## Crystals that contain tin: formation energy, volume per atom and density

The table below holds 7 crystals that contain tin. Its columns give the formation energy, volume per atom and density. The values come from calculations with PBE in VASP. The mean atomic mass is not a calculated result. It follows directly from the formula. With PBE, calculated volumes usually exceed measured ones a little. The densities are then a little too low.

```json
[
  {"crystal": "ZrRuSnPbO6 (R3m)", "formation energy (eV/atom)": -1.713, "volume per atom (Å³)": 13.803, "mean atomic mass (u)": 61, "density (g/cm³)": 7.4},
  {"crystal": "ZnCdSn2O4 (Cm)", "formation energy (eV/atom)": -1.154, "volume per atom (Å³)": 18.671, "mean atomic mass (u)": 60, "density (g/cm³)": 5.3},
  {"crystal": "HfTi2SnS8 (C2/m)", "formation energy (eV/atom)": -1.069, "volume per atom (Å³)": 22.090, "mean atomic mass (u)": 54, "density (g/cm³)": 4.1},
  {"crystal": "ZrSnS4 (Imma)", "formation energy (eV/atom)": -0.890, "volume per atom (Å³)": 24.415, "mean atomic mass (u)": 56, "density (g/cm³)": 3.8},
  {"crystal": "Ni6SiGeSn (P-6)", "formation energy (eV/atom)": -0.317, "volume per atom (Å³)": 12.879, "mean atomic mass (u)": 64, "density (g/cm³)": 8.2},
  {"crystal": "Ni2Cu3AgSn2 (R3m)", "formation energy (eV/atom)": 0.015, "volume per atom (Å³)": 14.819, "mean atomic mass (u)": 82, "density (g/cm³)": 9.2},
  {"crystal": "InCu7Ag2Sn2 (P3m1)", "formation energy (eV/atom)": 0.055, "volume per atom (Å³)": 15.640, "mean atomic mass (u)": 84, "density (g/cm³)": 9.0}
]
```

Crystals with a higher density mostly have a smaller volume per atom. This is a tendency, not a strict rule. Compare Ni2Cu3AgSn2 with Ni6SiGeSn. The density of Ni2Cu3AgSn2 is higher, 9.2 g/cm³ against 8.2 g/cm³. But the volume per atom of Ni2Cu3AgSn2 is larger, 14.819 Å³ against 12.879 Å³. Why is Ni2Cu3AgSn2 denser than Ni6SiGeSn? Not because its atoms are packed closer, since they are not. The cause is mass: 82 u on average for Ni2Cu3AgSn2, 64 u for Ni6SiGeSn. Density divides mean atomic mass by volume per atom. The larger mass wins. InCu7Ag2Sn2 and ZrRuSnPbO6 give another counterexample. Here InCu7Ag2Sn2 has a higher density than ZrRuSnPbO6, at 9.0 g/cm³ versus 7.4 g/cm³. But the volume per atom of InCu7Ag2Sn2 is larger, at 15.640 Å³ versus 13.803 Å³. InCu7Ag2Sn2 has the larger volume per atom. Yet InCu7Ag2Sn2 is the denser of the two. The reason is atomic mass. Its mean atomic mass is 84 u, against 61 u for ZrRuSnPbO6. Density is mean atomic mass over volume per atom, so the heavier atoms decide. ZrSnS4 has the largest volume per atom here, 24.415 Å³. Ni6SiGeSn has the smallest, 12.879 Å³.